Here we look at 7 films with (100) faces that contain nitrogen. For each one, the table gives the surface energy and mean nearest-neighbour distance, calculated with PBE using Quantum ESPRESSO 7.5.

| crystal | crystal structure | film | surface energy (J/m²) | mean nearest-neighbour distance (Å) |
|---|---|---|---|---|
| Ga3In2As3N2(100) | Imm2 | 3.9 Å | 0.4 | 2.2298 |
| Hf4N3(100) | I4/mmm | 4.5 Å | 1.5 | 2.2306 |
| Nb4CN2(100) | I4/mmm | 4.4 Å | 1.6 | 2.1535 |
| Ti4CN(100) | C2/m | 4.5 Å | 1.8 | 2.1142 |
| Ti3MoN2(100) | Imm2 | 8.3 Å | 1.9 | 2.0229 |
| Ti2N(100) | rutile | 12.4 Å | 2.8 | 2.0580 |
| Sc4AlN5(100) | C2/m | 4.5 Å | 3.4 | 1.9698 |

As a rule, crystals with a higher surface energy have a smaller mean nearest-neighbour distance, though the rule does not hold in every case. One exception is given by Hf4N3(100) and Ga3In2As3N2(100), with values of surface energy of 1.5 J/m² and 0.4 J/m² and values of mean nearest-neighbour distance of 2.2306 Å and 2.2298 Å. Here the crystal with the higher surface energy, Hf4N3(100), has the larger mean nearest-neighbour distance.